## Calculated volumes per atom of crystals of three elements

The table below lists the volumes per atom of 14 crystals of three elements, as calculated with r2SCAN in VASP 6.6.1. No calculation is needed for the mean atomic mass, which is determined by the formula of each crystal.

| crystal | structure | volume per atom (Å³) | mean atomic mass (u) |
|---|---|---|---|
| BeSiN2 | Pmn2_1 | 8.501 | 16.28 |
| CaFeH3 | cubic perovskite | 8.563 | 19.79 |
| Fe3NiB2 | Cmcm | 9.008 | 41.31 |
| TaNb2N3 | C2/m | 10.654 | 68.13 |
| Nb4SiC3 | P6_3/mmc | 12.563 | 54.47 |
| LiCu2P2 | I4/mmm | 14.075 | 39.20 |
| BaCuF3 | cubic perovskite | 14.946 | 51.57 |
| LuSc3Os8 | P3m1 | 16.744 | 152.64 |
| LaIr3Si2 | P6/mmm | 16.841 | 128.62 |
| InAgAu | R3m | 19.483 | 139.89 |
| ZrTeO | P4/nmm | 20.666 | 78.27 |
| LiAuSb | P-43m | 22.181 | 108.56 |
| Mg2ZnTe3 | P-3m1 | 25.405 | 82.80 |
| CsCuCl2 | Cmcm | 27.009 | 66.84 |

The largest volume per atom in the table is found for CsCuCl2, at 27.009 Å³, and the smallest volume per atom for BeSiN2, at 8.501 Å³. As a rule, though not without exceptions, the volume per atom is larger for those crystals whose mean atomic mass is higher. The trend does not hold for LuSc3Os8 and CsCuCl2: although LuSc3Os8 has the higher mean atomic mass of the two (152.64 u against 66.84 u), its volume per atom of 16.744 Å³ is smaller than the 27.009 Å³ of CsCuCl2.